### Comparison of minimum direct gap and mean nearest-neighbour distance across crystals that contain bismuth

Calculations with optB88-vdW in VASP gave the minimum direct gap and mean nearest-neighbour distance of the 9 crystals that contain bismuth shown below. Unlike the other columns, the mean atomic mass requires no calculation, only the formula.

| crystal | structure | minimum direct gap (eV) | mean nearest-neighbour distance (Å) | mean atomic mass (u) |
|---|---|---|---|---|
| Li3Bi | Fm-3m | 1.18 | 2.897 | 57.45 |
| Ge2Bi2O7 | Fd-3m | 2.75 | 2.038 | 61.38 |
| LiMgBi | half-Heusler | 0.51 | 2.950 | 80.08 |
| Li2NbBiO6 | R3 | 1.48 | 2.029 | 41.18 |
| Ba2ScBiO6 | R-3 | 1.65 | 2.251 | 62.46 |
| SnBiSbTe4 | R3m | 0.29 | 3.120 | 137.12 |
| Sn2Bi2O7 | Fd-3m | 2.95 | 2.152 | 69.76 |
| Ca2ScBiO6 | R-3 | 2.28 | 2.149 | 43.01 |
| Sr2ScBiO6 | R-3 | 1.94 | 2.185 | 52.52 |

Where the minimum direct gap is larger, the mean nearest-neighbour distance is mostly smaller. An exception is Sn2Bi2O7. With a larger minimum direct gap than Li2NbBiO6 (2.95 eV and 1.48 eV), it has the larger mean nearest-neighbour distance (2.152 Å and 2.029 Å).